The table below contains 7 crystals of space group P-3m1 that contain iron, together with their net spin moment per atom and density of states near the Fermi level as calculated in SIESTA with PBE. All calculations use crystal structures that had previously been relaxed with PBEsol. The mean atomic mass is not a result of the calculations, but follows directly from the formula.

| crystal | net moment per atom (μB) | mean atomic mass (u) | DOS within 0.2 eV of the Fermi level (states/eV per atom) |
|---|---|---|---|
| Fe3Co2Pt | 2.082 | 80 | 1.0 |
| Fe3Co2Ni | 2.070 | 57 | 1.2 |
| FeCo2 | 1.910 | 58 | 1.0 |
| MnFe2 | 1.660 | 56 | 1.2 |
| MnFeTe2 | 1.229 | 91 | 0.5 |
| CrFeTe2 | 1.017 | 91 | 0.5 |
| CdFe2SiO6 | 0.696 | 35 | 0.4 |

Crystals with a higher density of states near the Fermi level tend to have a larger net spin moment per atom as well. One exception concerns MnFe2 and Fe3Co2Pt. The density of states near the Fermi level is higher for MnFe2 (1.2 states/eV per atom) than for Fe3Co2Pt (1.0 states/eV per atom), while the net spin moment per atom of MnFe2, at 1.660 μB, is smaller than that of Fe3Co2Pt, at 2.082 μB.